This table reports the elastic constant C44, Young's modulus, elastic constant C12 and Debye temperature of 9 crystals of two elements, calculated with r2SCAN+SOC using VASP.

```
crystal   structure  C44 (GPa)  Young's modulus (GPa)  C12 (GPa)  elastic Debye temperature (K)
AlN       rock salt     338.74                 565.36     179.59                         1243.2
InN       rock salt     135.64                 279.26     135.03                          514.6
YPt3     Cu3Au type      95.17                 206.78     147.44                          283.7
ScAl3    Cu3Au type      80.16                 182.96      44.35                          641.8
Si3As4        P-43m      57.87                 113.38      44.12                          393.1
InAs       wurtzite      23.28                  72.46      41.48                          245.2
ScIn3    Cu3Au type      23.03                  66.49      45.33                          221.0
InSb       wurtzite      17.75                  56.46      33.02                          200.8
YPb3     Cu3Au type      19.86                  34.09      50.53                          120.0
```

The lowest Debye temperature is found for YPb3 (120.0 K), the highest Debye temperature for AlN (1243.2 K). There is a general tendency for the Young's modulus to be higher where the Debye temperature is higher. An exception is ScAl3: its Debye temperature (641.8 K) is higher than that of InN (514.6 K), yet its Young's modulus, 182.96 GPa, is lower than that of InN (279.26 GPa).